### Results for crystals that contain selenium: volume per atom, shear modulus and Poisson's ratio

This entry gives the calculated volume per atom, shear modulus and Poisson's ratio for 16 crystals that contain selenium, obtained with PET-OMat-S in UPET.

```
crystal        structure  volume per atom (Å³)  shear modulus (GPa)  Poisson's ratio
Ca3SeC             Pm-3m                24.254                   42           0.1660
Li6SeS2           I4/mmm                16.259                   29           0.1923
BeSe         zinc blende                17.369                   53           0.2107
Ba4Se3S            Pm-3m                36.482                   22           0.2544
TiSnSe2S2             Cm                24.110                   20           0.2594
CdPb2Te2Se        I4/mmm                32.382                   19           0.2633
ZnSnSeS           P4/mmm                22.191                   28           0.2782
Cs5KZnSe4             Cc                41.049                    7           0.2886
Zn4CdTe4Se          Imm2                29.554                   20           0.2968
CdPb3Te3Se          Pmmm                32.397                   19           0.2977
Mg3Zn3Se4S2       Pmn2_1                23.994                   22           0.3195
Mg2HgTe2Se         I-4m2                32.533                   14           0.3311
In2SeS2               C2                24.175                   19           0.3653
CoCu2PbSe4         I-42m                23.637                   12           0.3943
MgHfAg2Se4         P-3m1                25.432                   10           0.3987
CdNiSe2              R3m                23.762                    8           0.4290
```

A higher Poisson's ratio generally goes along with a lower shear modulus in this table, although the trend is not strict. Against the trend, the shear modulus of In2SeS2 is higher than that of Cs5KZnSe4, 19 GPa against 7 GPa, although its Poisson's ratio is higher, 0.3653 against 0.2886. Another exception appears with CdPb2Te2Se and Mg3Zn3Se4S2. Although Mg3Zn3Se4S2 has the higher Poisson's ratio, 0.3195 compared with 0.2633 for CdPb2Te2Se, its shear modulus of 22 GPa is higher than that of CdPb2Te2Se, which is 19 GPa. Of all entries, CdNiSe2 has the highest Poisson's ratio (0.4290) and Ca3SeC the lowest Poisson's ratio (0.1660).